The table below lists the mean nearest-neighbour distance and minimum direct gap of 14 films that contain germanium, all calculated with PBEsol in GPAW 26.7.0.

```
crystal	crystal structure	film	mean nearest-neighbour distance (Å)	minimum direct gap (eV)
CdGeP2(110)	I-42d	8.1 Å	2.3552	1.01
K3AuGe4(100)	Pmmn	13.1 Å	2.7867	0.59
ZrGeO4(100)	I-4m2	5.7 Å	1.8655	2.78
GeO2(100)	P4_12_12	9.9 Å	1.7698	3.07
MgGe3SnO8(100)	–	10 Å, Sn at the surface	1.9097	3.42
Ge2SnTe3(010)	Cm	4.2 Å	2.7732	0.62
ZnGeP2(110)	I-42d	5.8 Å	2.3000	0.33
Ge15P2N18(0001)	–	8 Å, P at the surface	1.8392	1.01
Ge2SnPb(100)	Pmn2_1	4.4 Å	2.6564	0.26
Ge3Te2S(010)	Cm	4.0 Å	2.5921	0.83
HfGeO4(100)	Cmmm	9.7 Å	1.9112	0.64
Ge3Sn3S4O8(001)	–	8 Å, S at the surface	1.9948	0.80
GeTe(100)	–	12 Å, Ge at the surface	2.7482	0.50
GeSe(11-20)	R3m	21.5 Å	2.5848	0.41
```

Crystals with a larger minimum direct gap mostly have a smaller mean nearest-neighbour distance, although this is a tendency rather than a strict rule. A counterexample is found in Ge2SnTe3(010) and ZnGeP2(110): 0.62 eV against 0.33 eV in minimum direct gap, so Ge2SnTe3(010) has the larger minimum direct gap, but 2.7732 Å against 2.3000 Å in mean nearest-neighbour distance, so its mean nearest-neighbour distance is larger.

If we take only the 5 crystals that contain oxygen, we find a mean minimum direct gap of 2.14 eV, compared with 0.62 eV for all others. No crystal in the table exceeds MgGe3SnO8(100) in minimum direct gap (3.42 eV), and none falls below Ge2SnPb(100) (0.26 eV).